Using GPAW at the PBEsol level, we computed the band gap and mean nearest-neighbour distance of 8 crystals that contain fluorine. The table collects these results. The mean atomic mass in the table is not a result of the calculations. It follows from the formula alone.

```
crystal  structure  band gap (eV)  mean atomic mass (u)  mean nearest-neighbour distance (Å)
KAsF6          R-3          5.075                    29                                 1.91
KVTl2F6      Fm-3m          0.000                    61                                 2.23
TlPF6         R-3m          5.799                    44                                 1.82
BiF3         Fm-3m          4.094                    66                                 2.47
CaZnF4      P4/mmm          4.210                    30                                 2.23
Cu2OF2    I4_1/amd          0.000                    36                                 1.91
Tl2SiF6      Fm-3m          4.692                    61                                 2.00
SrPb3F8      Pm-3m          4.531                    72                                 2.52
```

The mean nearest-neighbour distance ranges from 1.82 Å for TlPF6 to 2.52 Å for SrPb3F8. Compare the mean atomic mass with the mean nearest-neighbour distance: where one is higher, the other is usually larger too. A counterexample is found in TlPF6 and CaZnF4: 44 u against 30 u in mean atomic mass, so TlPF6 has the higher mean atomic mass, but 1.82 Å against 2.23 Å in mean nearest-neighbour distance, so its mean nearest-neighbour distance is smaller.